For 12 films with (001) faces that contain oxygen, the band gap and ionisation energy were calculated with HSE06@PBE, using GPAW, and the results are collected in the following table. The crystal structures had been relaxed with PBEsol before these calculations.

```
crystal	crystal structure	film	band gap (eV)	ionisation energy (eV)
SrWO4(001)	I4_1/a	8.9 Å	6.330	8.45
MgWO4(001)	P2/c	4.9 Å	6.318	8.95
BiPO4(001)	Cmcm	10.8 Å	5.411	8.36
ZrO2(001)	I4_1/amd	8.0 Å	5.264	7.15
MgSiO3(001)	C2/c	4.9 Å	5.097	7.12
Zr3Ge2O10(001)	–	8 Å, Ge at the surface	4.409	8.30
BaSrSnO4(001)	–	13 Å, Sr at the surface	4.153	5.81
HfSO(001)	P2_13	5.6 Å	3.761	6.38
BaO(001)	rock salt	11.2 Å	3.298	4.22
NaLaO2(001)	I4_1/amd	11.4 Å	3.280	4.26
ZnO(001)	rock salt	10.7 Å	2.531	6.50
GaInO3(001)	C2/m	11.8 Å	2.153	7.90
```

In general, a larger band gap goes together with a higher ionisation energy. Not every pair follows this pattern. For BaSrSnO4(001) the band gap is 4.153 eV and for GaInO3(001) it is 2.153 eV, so BaSrSnO4(001) has the larger band gap, yet the ionisation energy of BaSrSnO4(001), 5.81 eV, is lower than the 7.90 eV of GaInO3(001). Of the crystals listed, SrWO4(001) has the largest band gap, 6.330 eV, and GaInO3(001) the smallest, 2.153 eV.